Below are PET-OMAD-S values of bulk modulus and Young's modulus for 14 crystals that contain tungsten, obtained with UPET.

| crystal | bulk modulus (GPa) | Young's modulus (GPa) |
|---|---|---|
| WMo3N4 (P-3m1) | 352 | 463.22 |
| IrW (Pmma) | 333 | 425.34 |
| Re3WB8 (Imm2) | 317 | 589.54 |
| Ta2Nb3WC6 (C2/m) | 295 | 350.08 |
| ZnPdW6 (P4/mmm) | 286 | 222.23 |
| IrWO4 (Cmmm) | 271 | 204.21 |
| ZrHfWC3 (P3m1) | 266 | 427.85 |
| NbWMo6 (Pmmm) | 250 | 244.33 |
| LiW2O6 (Fm-3m) | 230 | 294.73 |
| ZrW2 (cubic Laves) | 209 | 195.13 |
| V2WGe6 (C222) | 157 | 263.24 |
| Mg6WSO12 (R-3) | 147 | 196.97 |
| SrHf2W2S6 (P4/mmm) | 102 | 113.64 |
| MgWSe4 (P2/c) | 55 | 48.81 |

Crystals with a higher Young's modulus mostly have a higher bulk modulus as well. LiW2O6 and ZnPdW6 run against this trend. The Young's modulus of LiW2O6 is higher (294.73 GPa against 222.23 GPa), but its bulk modulus is lower (230 GPa against 286 GPa). Re3WB8 has the highest Young's modulus (589.54 GPa), MgWSe4 the lowest (48.81 GPa).